The following 17 crystals that contain gallium are listed with their formation energy and density, as calculated with PBE in the program VASP. The mean atomic mass in the table is not a result of the calculations but follows directly from the chemical formula.

\begin{tabular}{lrrr}
\hline
crystal & formation energy (eV/atom) & mean atomic mass (u) & density (g/cm³) \\
\hline
YGaO3 (R-3c) & -2.65 & 41 & 6.0 \\
AlGaSe3 (R-3) & -0.59 & 67 & 5.1 \\
Al2GaP3 (Cm) & -0.55 & 36 & 2.9 \\
SrGa2 (I4\_1/amd) & -0.47 & 76 & 4.9 \\
Al5Ga3As8 (Cm) & -0.43 & 59 & 4.1 \\
AlGa2As2P (Imm2) & -0.42 & 58 & 4.2 \\
GaInAg2S4 (Ama2) & -0.39 & 66 & 4.6 \\
AlGa3Bi2As2 (Cm) & -0.14 & 100 & 5.9 \\
AlGa3In3Sb7 (R3m) & -0.13 & 102 & 5.2 \\
Ga2BSbAs2 (Cm) & -0.01 & 70 & 5.3 \\
TaGa6W (C2/m) & 0.00 & 98 & 10.3 \\
GaIn5N6 (Pmm2) & 0.03 & 61 & 6.6 \\
Ga2In3Sb4N (R3m) & 0.07 & 98 & 5.5 \\
GaP (WC type) & 0.12 & 50 & 4.7 \\
HfGa4 (Im-3m) & 0.12 & 91 & 6.1 \\
GaMo6Bi (Pm-3) & 0.19 & 107 & 10.8 \\
AlGaInH9 (P3m1) & 0.22 & 18 & 2.6 \\
\hline
\end{tabular}

- There is a tendency for a higher mean atomic mass to go with a higher density.
- SrGa2 and YGaO3 go against this tendency. The mean atomic mass of SrGa2 is higher (76 u against 41 u), while its density is lower: 4.9 g/cm³ against 6.0 g/cm³.
- Each atom of SrGa2 occupies 25.797 Å³ on average, while in YGaO3 the figure is 11.364 Å³. Because density is the mean atomic mass divided by the volume per atom, this makes SrGa2 the less dense of the two, even though its atoms are heavier.
- Among these crystals, the density is highest for GaMo6Bi and lowest for AlGaInH9, at 10.8 g/cm³ and 2.6 g/cm³ respectively.
- On average, the density is 4.3 g/cm³ for the 7 crystals that contain aluminium and 6.5 g/cm³ for the rest.